Calculated values of the elastic constant C44, elastic constant C13 and formation energy are given below for 11 crystals that contain magnesium. They were obtained with LDA, using CP2K.

```
crystal   structure  C44 (GPa)  C13 (GPa)  formation energy (eV/atom)
MgGeO3          R-3         91       82.8                       −2.40
MgSnO3          R-3         77       82.8                       −2.28
MgB2         P6/mmm         74       31.9                       −0.05
MgO        wurtzite         62       97.9                       −2.72
MgSnN2          R3m         52       56.1                       −0.47
Mg3SeS2       I-4m2         30       48.5                       −1.34
MgHgTeSe     P4/mmm         22       39.7                       −0.52
MgZnSe2        P3m1         16       38.0                       −0.90
MgHgS2          R3m         14       42.4                       −0.85
KYMgN2        P-4m2          3        8.4                       −0.88
MgPbO2         P4mm          0       16.6                       −1.73
```

Among the crystals listed, MgO has the highest elastic constant C13, at 97.9 GPa, whereas the lowest elastic constant C13, 8.4 GPa, belongs to KYMgN2. The elastic constant C44 and the elastic constant C13 are broadly related in the same sense, a higher elastic constant C44 usually going with a higher elastic constant C13.

An exception is provided by MgB2 and Mg3SeS2. The elastic constant C44 is higher for MgB2, at 74 GPa compared with 30 GPa, yet the elastic constant C13 of MgB2 is lower, at 31.9 GPa compared with 48.5 GPa. A mean elastic constant C13 of 70.0 GPa is obtained for the 4 crystals that contain oxygen, as compared with 37.9 GPa for the others.